Computed mean nearest-neighbour distance and density of selected crystals of space group Imm2 that contain phosphorus

For 12 crystals of space group Imm2 that contain phosphorus, mean nearest-neighbour distance and density were computed at the PET-MAD-S 1.6+D3(BJ) level using UPET 0.3.1 and are summarized in the table. The mean atomic mass column is obtained from composition alone, not from the calculations.

```
crystal     mean nearest-neighbour distance (Å)  density (g/cm³)  mean atomic mass (u)
Al3AsP2                                  2.3737              2.9                    36
Al3SbP2                                  2.4116              3.2                    44
Al3As2P                                  2.3937              3.3                    44
AlGa2P3                                  2.3499              3.6                    43
Ga3AsP2                                  2.3615              4.6                    58
AlIn2SbP2                                2.5195              4.6                    73
Ga5As3P2                                 2.3803              4.9                    64
In7P6N                                   2.4327              5.0                    72
Ga3SbAsP                                 2.4494              5.2                    73
In3SbP2                                  2.5871              5.2                    88
Ga2In3As4P                               2.5206              5.4                    81
In3Sb2P                                  2.6394              5.5                   103
```

A larger mean nearest-neighbour distance is mostly accompanied by a higher mean atomic mass. For Al3SbP2 and Ga5As3P2 the trend does not hold: Al3SbP2 has the larger mean nearest-neighbour distance (2.4116 Å, 2.3803 Å for Ga5As3P2), and its mean atomic mass of 44 u is lower than the 64 u of Ga5As3P2.